Below are minimum direct gap and mean nearest-neighbour distance of 8 crystals of space group Cmmm that contain oxygen, calculated with PBE using SIESTA 5.4.2.

```
crystal     minimum direct gap (eV)  mean nearest-neighbour distance (Å)
NbSbO4                        0.772                                2.051
Zr2SiGeO8                     1.027                                1.902
TiSi2SnO8                     1.686                                1.855
HfTi3O8                       2.016                                1.975
Zr3GeO8                       2.030                                2.023
Sr2CaTi3O9                    2.107                                2.119
KLiTa2O6                      2.175                                2.143
Mg3ZnO4                       3.169                                2.134
```

KLiTa2O6 has the largest mean nearest-neighbour distance (2.143 Å), TiSi2SnO8 the smallest (1.855 Å). The mean nearest-neighbour distance and the minimum direct gap tend to move together: larger mean nearest-neighbour distance, larger minimum direct gap. An exception: NbSbO4 has a larger mean nearest-neighbour distance than TiSi2SnO8 (2.051 Å, 1.855 Å), and still its minimum direct gap is smaller (0.772 eV, 1.686 eV). KLiTa2O6 and Mg3ZnO4 have nearly the same mean nearest-neighbour distance (2.143 Å, 2.134 Å) but clearly different minimum direct gap: 2.175 eV vs 3.169 eV. These results say nothing about whether each crystal can be synthesised, and a few of them exist only on paper.